## Molybdenum vacancies: outward shift of the neighbours and maximum shift of a host atom

This table contains 9 molybdenum vacancies with their outward shift of the neighbours and maximum shift of a host atom, calculated with r2SCAN in the unnamed plane-wave code.

```
crystal   crystal structure                                                                 defect  mean outward shift of neighbours (Å)  max. shift of a host atom (Å)
WMo2Si6                C222                                           Mo vacancy, cell of 35 atoms                                -0.069                          0.110
KMo3Se3              P6_3/m                                           Mo vacancy, cell of 27 atoms                                -0.032                          0.298
TiMo6                  C2/m                            Mo vacancy (next to 8 Mo), cell of 27 atoms                                -0.022                          0.045
Mo                      bcc                                           Mo vacancy, cell of 31 atoms                                -0.010                          0.031
MoB4                   Immm                                           Mo vacancy, cell of 39 atoms                                -0.059                          0.065
Al3Ru4Mo             I4/mmm                                           Mo vacancy, cell of 31 atoms                                -0.041                          0.089
Nb3Mo13               Pm-3m                             Mo vacancy (site 1 of 4), cell of 31 atoms                                -0.024                          0.024
WMo8                 I4/mmm                            Mo vacancy (next to 8 Mo), cell of 26 atoms                                -0.001                          0.019
ZrMo2              I4_1/amd  Mo vacancy, −0.8% biaxial strain in the (001) plane, cell of 23 atoms                                -0.091                          0.117
```

Outward shift of the neighbours: maximum -0.001 Å for the Mo vacancy in WMo8, minimum -0.091 Å for the Mo vacancy in ZrMo2. In most cases, the larger the maximum shift of a host atom, the smaller the outward shift of the neighbours. The tendency does not hold for the Mo vacancy in KMo3Se3 compared with the Mo vacancy in WMo2Si6. Although the Mo vacancy in KMo3Se3 has the larger maximum shift of a host atom (0.298 Å, against 0.110 Å for the Mo vacancy in WMo2Si6), its outward shift of the neighbours of -0.032 Å is larger than the -0.069 Å of the Mo vacancy in WMo2Si6.